Crystals of space group P4/nmm: minimum direct gaps

Below are calculated values of the minimum direct gaps for 8 crystals of space group P4/nmm. The method throughout was DD-r2SCANH, run in VASP. Before these calculations, all structures were relaxed with PBEsol. No calculation was needed for the mean atomic mass, which is fixed by the formula.

| crystal | mean atomic mass (u) | minimum direct gap (eV) |
|---|---|---|
| CsMnSb | 103 | 1.47 |
| RbMnSb | 87 | 1.67 |
| KMnSb | 72 | 1.74 |
| Na2InH4ClO4 | 22 | 7.37 |
| Na2GaH4ClO4 | 18 | 8.53 |
| Na2ScH4ClO4 | 16 | 8.60 |
| Na2AlH4ClO4 | 15 | 9.08 |
| Na2BH4ClO4 | 13 | 9.33 |

Mean atomic mass and minimum direct gap put the crystals in precisely opposite orders.